The following table gives the calculated electron affinity and band gap for each of 12 films that contain nitrogen. All values were obtained with PBEsol in GPAW with local orbitals.

| crystal | crystal structure | film | electron affinity (eV) | band gap (eV) |
|---|---|---|---|---|
| Al2B3AsN6(11-20) | – | 8 Å, As at the surface | 3.3 | 2.5 |
| Al2B3SbN6(11-20) | – | 8 Å, Sb at the surface | 2.5 | 2.5 |
| AlBN2(11-20) | – | 8 Å, Al at the surface | 2.7 | 2.3 |
| ScAl2B3N6(11-20) | – | 8 Å, Sc at the surface | 1.2 | 2.0 |
| TiSiN2O(010) | Cc | 11.6 Å | 3.4 | 1.8 |
| Al3InN4(010) | Cm | 4.8 Å | 4.2 | 1.1 |
| ScAlN2(010) | Pmmn | 10.9 Å | 3.1 | 1.0 |
| NbNO(010) | P2_1/c | 7.5 Å | 2.4 | 0.9 |
| Si2CN4(010) | P2_1/m | 6.9 Å | 4.2 | 0.8 |
| GeSnN2(010) | Ima2 | 3.8 Å | 4.1 | 0.8 |
| In2PN(11-20) | P3m1 | 7.6 Å | 4.5 | 0.7 |
| InN(11-20) | wurtzite | 7.1 Å | 4.9 | 0.6 |

A general tendency may be observed here: the larger the band gap, the smaller, as a rule, the electron affinity. One exception is Al2B3AsN6(11-20). Its band gap of 2.5 eV exceeds the 0.9 eV of NbNO(010), while its electron affinity, at 3.3 eV, is larger than that of NbNO(010), at 2.4 eV.